The table covers 12 nitrogen vacancies. Each row gives the outward shift of the neighbours and maximum shift of a host atom as calculated with PBEsol in VASP 6.6.1.

| crystal | crystal structure | defect | mean outward shift of neighbours (Å) | max. shift of a host atom (Å) |
|---|---|---|---|---|
| ZrN | rock salt | N vacancy, cell of 31 atoms | 0.1 | 0.051 |
| GaAlN2 | Pm | N vacancy (site 3 of 8), cell of 31 atoms | −0.1 | 0.091 |
| HfN | NiAs type | N vacancy, +1% biaxial strain in the (0001) plane, cell of 35 atoms | 0.0 | 0.085 |
| Al5InN6 | P3m1 | N vacancy (site 3 of 6), cell of 47 atoms | 0.0 | 0.056 |
| AlIn3PN3 | Pm | N vacancy (site 1 of 3), cell of 31 atoms | 0.2 | 0.521 |
| YAl2N3 | Cmc2_1 | N vacancy (3-fold site), cell of 35 atoms | 0.0 | 0.081 |
| Sc3In2N5 | R-3m | N vacancy (next to 6 In), cell of 29 atoms | 0.0 | 0.047 |
| GaN | zinc blende | N vacancy, cell of 31 atoms | 0.0 | 0.045 |
| HfTiCN | P4/mmm | N vacancy, cell of 31 atoms | 0.1 | 0.154 |
| In3SbPN | P3m1 | N vacancy, cell of 23 atoms | −0.1 | 1.114 |
| ScGaIn4N6 | C2/m | N vacancy (next to 1 Ga, 3 In and 2 Sc), cell of 23 atoms | 0.0 | 0.125 |
| InN | zinc blende | N vacancy, cell of 31 atoms | 0.0 | 0.046 |

The maximum shift of a host atom does not follow the outward shift of the neighbours in any clear way across these crystals. The N vacancy in In3SbPN has the largest maximum shift of a host atom in the table at 1.114 Å, and the N vacancy in GaN the smallest maximum shift of a host atom at 0.045 Å.